A table of degree of spin polarisation near the Fermi level and net spin moment per atom for crystals that contain carbon

We calculated the degree of spin polarisation near the Fermi level and net spin moment per atom of 10 crystals that contain carbon with LDA, using CP2K, and collect the results here. The crystal structures were relaxed beforehand with PBEsol.

```
crystal              degree of spin polarisation (%)  net moment per atom (μB)
Cr3Fe3Ni2C2 (P-4m2)                                1                      0.07
In2Co3Ni3C2 (P-4m2)                                2                      0.05
ZnCr4SnC2 (P-6m2)                                  3                      0.24
Cr4AlPbC2 (P-6m2)                                  6                      0.30
Cr4AlSnC2 (P-6m2)                                  9                      0.14
Ti2CrCN2 (P-3m1)                                  17                      0.37
Fe2C (Pnnm)                                       54                      1.07
VTl2CS (P-6m2)                                    58                      0.15
AlFe3C (Pm-3m)                                    64                      0.61
Fe6Ge2C (P-62m)                                   70                      1.36
```

The net spin moment per atom spans from 0.05 μB for In2Co3Ni3C2 to 1.36 μB for Fe6Ge2C. There is a tendency for the degree of spin polarisation near the Fermi level and the net spin moment per atom to rise together, so a higher degree of spin polarisation near the Fermi level usually comes with a larger net spin moment per atom. The trend does not hold for Cr4AlSnC2 and ZnCr4SnC2. With 9 % against 3 %, Cr4AlSnC2 has the higher degree of spin polarisation near the Fermi level, and still its net spin moment per atom, at 0.14 μB, is smaller than that of ZnCr4SnC2, at 0.24 μB. If we split the table, the 4 crystals that contain iron come to a mean net spin moment per atom of 0.78 μB, compared with 0.21 μB for the remaining ones.